For 15 crystals that contain oxygen, the Poisson's ratio and effective hole mass were determined by calculation. The method was r2SCAN and the code was the unnamed code.

```
crystal,structure,Poisson's ratio,hole mass (mₑ)
Ca3VO4,Pm-3m,0.221,3.942
BaCa3Sb2O,I4mm,0.227,0.280
TiSi3O8,P2/m,0.230,1.561
Li2TaNbO6,R3,0.238,1.865
W2MoO9,Cmmm,0.239,1.880
Ba8As4H2O,I4/mmm,0.277,0.436
TiO2,rutile,0.282,2.557
YGaO3,R3c,0.284,2.213
Sc2AsPO8,I-4m2,0.291,2.966
ZrAl2O5,Cmcm,0.303,1.183
ScVPb2O6,Amm2,0.307,0.593
BaNbSbO6,P312,0.319,2.021
Sn2PbO4,P4_2/mbc,0.353,0.977
Cu3AgSO,R3m,0.424,0.685
Cu3AgO2,R-3m,0.447,0.556
```

No clear relationship between the effective hole mass and the Poisson's ratio emerges from this table. The highest Poisson's ratio in the table belongs to Cu3AgO2 (0.447), and the lowest to Ca3VO4 (0.221).